## A table of calculated mean nearest-neighbour distance and surface energy for films with (0001) faces that contain platinum

Using UPET and PET-OMat-S, we determined the mean nearest-neighbour distance and surface energy of 9 films with (0001) faces that contain platinum. The table summarizes these results.

| crystal | crystal structure | film | mean nearest-neighbour distance (Å) | surface energy (J/m²) |
|---|---|---|---|---|
| Fe2Ni9Pt(0001) | P-3m1 | 12.4 Å | 2.4957 | 2.2 |
| Mn3Pt(0001) | P6_3/mmc | 6.0 Å | 2.5237 | 2.2 |
| Al3Pt2(0001) | P-3m1 | 15.7 Å | 2.5480 | 1.4 |
| Pt2Rh(0001) | CdI2 type | 13.6 Å | 2.7339 | 1.3 |
| Pt2Sn3(0001) | P6_3/mmc | 19.5 Å | 2.7492 | 0.7 |
| In2Pt3(0001) | P6_3/mmc | 6.9 Å | 2.7502 | 0.7 |
| PdPt3Bi8(0001) | R-3 | 11.7 Å | 2.7737 | 0.6 |
| Pd2Pt7(0001) | P-31m | 6.8 Å | 2.7839 | 1.4 |
| Pt2Bi3Sb(0001) | R-3 | 7.9 Å | 2.8605 | 0.4 |

The data showed a general tendency for the mean nearest-neighbour distance to be smaller where the surface energy was higher. The tendency did not hold for Pd2Pt7(0001) compared with Pt2Sn3(0001): with a higher surface energy (1.4 J/m² against 0.7 J/m²), Pd2Pt7(0001) had a larger mean nearest-neighbour distance, 2.7839 Å against 2.7492 Å. The largest mean nearest-neighbour distance in the table was found for Pt2Bi3Sb(0001), at 2.8605 Å, and the smallest for Fe2Ni9Pt(0001), at 2.4957 Å.